For 11 crystals that contain barium, the effective hole mass and band gap were calculated with PBE using FLEUR. The results are collected in the following table. The geometries were not relaxed in these calculations but taken from an earlier relaxation with PBEsol. Unlike the other columns, the mean atomic mass is not obtained from the calculations but from the composition. As a rule, PBE underestimates band gaps in comparison with measurement.

| crystal | structure | hole mass (mₑ) | band gap (eV) | mean atomic mass (u) |
|---|---|---|---|---|
| Ba3SrTe4 | Pm-3m | 0.4 | 1.6 | 126 |
| Ba4GeTe4Se | R3m | 0.5 | 0.8 | 121 |
| Ba2TeSe | P4/mmm | 0.4 | 1.7 | 120 |
| BaInAs | P3m1 | 0.2 | 0.5 | 109 |
| BaSe | rock salt | 0.5 | 2.0 | 108 |
| Ba4Se3O | Pm-3m | 1.3 | 1.4 | 100 |
| BaS | rock salt | 0.6 | 2.2 | 85 |
| Ba3Bi2O6 | I4/mmm | 0.2 | 0.4 | 84 |
| BaCl2 | P-62m | 1.1 | 4.6 | 69 |
| BaTaAlPbO6 | F-43m | 0.9 | 3.4 | 65 |
| BaCaO2 | P-6m2 | 0.9 | 2.7 | 52 |

Crystals with a larger effective hole mass tend to have a larger band gap as well. Comparing Ba4Se3O with BaS gives a counterexample. The effective hole mass is larger for Ba4Se3O (1.3 mₑ against 0.6 mₑ), while the band gap is smaller (1.4 eV against 2.2 eV).